# The density and volume per atom of crystals of space group P6_3/mmc

For 14 crystals of space group P6_3/mmc we have calculated the density and volume per atom with r2SCAN, using VASP, and the results are collected in the following table. The mean atomic mass in the table is not a result of the calculations but follows directly from the formula.

```
crystal  density (g/cm³)  volume per atom (Å³)  mean atomic mass (u)
Ru2B3                8.3                   9.4                  46.9
P                    3.5                  14.8                  31.0
Re                  21.0                  14.7                 186.2
SiGe                 4.0                  20.9                  50.4
KI                   2.5                  55.6                  83.0
BBi                  8.7                  21.0                 109.9
SnSe                 4.9                  33.7                  98.8
HgTe                 7.5                  36.3                 164.1
KF                   2.1                  22.9                  29.0
BiSe2                7.1                  28.5                 122.3
Nb                   7.2                  21.4                  92.9
KBr                  2.2                  44.8                  59.5
Cs                   1.8                 123.7                 132.9
KCl                  1.6                  38.6                  37.3
```

The volume per atom is largest for Cs, where it reaches 123.7 Å³, and smallest for Ru2B3, where it comes to 9.4 Å³. In most cases, a crystal with a larger volume per atom has a lower density, though this should be read as a tendency rather than a strict rule. Looking closely, HgTe and P do not fit the pattern. The volume per atom is 36.3 Å³ for HgTe and 14.8 Å³ for P, while the density is 7.5 g/cm³ for HgTe and 3.5 g/cm³ for P, so the density of HgTe is higher. Here HgTe is denser than P in spite of its larger volume per atom. The explanation is the mean atomic mass, 164.1 u for HgTe against 31.0 u for P, since density is this mass divided by the volume per atom. Consider KF 22.9 Å³, KCl 38.6 Å³, KBr 44.8 Å³, KI 55.6 Å³. Here one element moves down its group of the periodic table, and the volume per atom grows steadily from one member to the next.